## Crystals of space group P2 that contain germanium: band gaps

For 11 crystals of space group P2 that contain germanium, I computed the band gaps with VASP 6.6.1 at the r2SCAN level, and the results are collected in the following table. The structures used here had previously been relaxed with PBE. I obtained the mean atomic mass from the formula, not from the calculations.

```
crystal      band gap (eV)  mean atomic mass (u)
InGeBiTe4             0.00                129.55
TiVWGe6               0.00                 79.83
HfTi3Si6Ge2           0.00                 52.99
Hf3SiGe2O12           4.84                 50.04
ZrHfGe2O8             3.95                 45.25
SiGePbO6              1.91                 44.88
SiGe2Sn3O12           2.83                 40.08
Zr3SiGe2O12           5.01                 35.50
SiGe2SnO8             2.48                 35.00
ZrSiGeO6              4.95                 31.99
SiGeCO6               4.85                 23.19
```

Where one crystal has a higher mean atomic mass than another, its band gap is in most cases smaller. The tendency does not hold for Hf3SiGe2O12 and SiGe2SnO8. The mean atomic mass is 50.04 u for Hf3SiGe2O12 and 35.00 u for SiGe2SnO8, so it is higher for Hf3SiGe2O12, whereas the band gap of Hf3SiGe2O12 (4.84 eV) is larger than that of SiGe2SnO8 (2.48 eV). Crystals that contain oxygen, of which there are 8, average 3.85 eV in band gap, while the others average 0.00 eV.